The table below lists the volume per atom and band gap of 16 crystals that contain sodium, as calculated with PBE in GPAW 26.7.0.

| crystal | structure | volume per atom (Å³) | band gap (eV) |
|---|---|---|---|
| Na3Bi | P6_3/mmc | 31.6 | 0.0 |
| Na2Tl2PBr | P4mm | 30.2 | 0.3 |
| Na4AsBr | I4/mmm | 29.2 | 0.0 |
| Na5ICl4 | P4/mmm | 26.4 | 2.8 |
| K3NaAg8 | P3m1 | 24.2 | 0.0 |
| NaAuHg | P-6m2 | 23.2 | 0.0 |
| KNaAu4 | P6_3mc | 22.5 | 0.0 |
| NaAlSi | P4/nmm | 21.0 | 0.0 |
| NaLiCl2 | P4/mmm | 20.3 | 5.4 |
| NaSr3SbO6 | R-3c | 15.0 | 3.0 |
| KNaTaNbO6 | F-43m | 12.8 | 1.9 |
| Na2NiO2 | Immm | 12.6 | 0.6 |
| NaZnF3 | Pnma | 12.2 | 3.8 |
| NaTaO3 | Pnma | 12.1 | 2.6 |
| NaNbO2 | P3m1 | 11.6 | 0.0 |
| NaRuO2 | R-3m | 11.1 | 0.0 |

The values of the band gap and of the volume per atom show no evident relation to each other in this table. Na3Bi is found to have the largest volume per atom in the table (31.6 Å³), while NaRuO2 has the smallest (11.1 Å³).

Slightly too large volumes, and therefore slightly too low densities, are usual for PBE. The calculations do not establish that every crystal listed can be made. Some are hypothetical and exist only on paper.